### The minimum direct gap and electron affinity of films with (11-20) faces

Listed below are 12 films with (11-20) faces with their minimum direct gap and electron affinity, each worked out in CP2K with PBE+D3(BJ). For the geometry, we relied on structures that had already been relaxed with PBEsol.

| crystal | crystal structure | film | minimum direct gap (eV) | electron affinity (eV) |
|---|---|---|---|---|
| SiC(11-20) | wurtzite | 7.7 Å, H-capped | 3.13 | 2.038 |
| ZnS(11-20) | wurtzite | 5.7 Å | 2.87 | 3.369 |
| AlBN2(11-20) | P3m1 | 8.6 Å | 2.69 | 2.431 |
| AlGaO3(11-20) | R3c | 9.8 Å | 2.26 | 4.906 |
| HgZnTe2(11-20) | R3m | 4.4 Å | 1.78 | 3.439 |
| Al3P2N(11-20) | P3m1 | 7.2 Å | 1.69 | 4.096 |
| ZnCdHgTe3(11-20) | P3m1 | 6.7 Å | 1.52 | 3.532 |
| CuAgBr2(11-20) | R3m | 4.1 Å | 1.34 | 3.591 |
| InGaZnO4(11-20) | R3m | 5.0 Å | 1.22 | 4.678 |
| NaSbTeSe(11-20) | R3m | 8.4 Å | 1.18 | 3.494 |
| In2SbAs(11-20) | P3m1 | 8.9 Å | 1.00 | 3.906 |
| ZnGaTlO4(11-20) | R3m | 6.8 Å | 0.72 | 5.408 |

- The minimum direct gap and the electron affinity mostly pull in opposite directions here: a larger minimum direct gap usually comes with a smaller electron affinity.
- Not every crystal fits, though. AlGaO3(11-20) has a larger minimum direct gap than NaSbTeSe(11-20) (2.26 eV against 1.18 eV), yet a larger electron affinity (4.906 eV against 3.494 eV).
- The minimum direct gap ranges from 0.72 eV for ZnGaTlO4(11-20) up to 3.13 eV for SiC(11-20).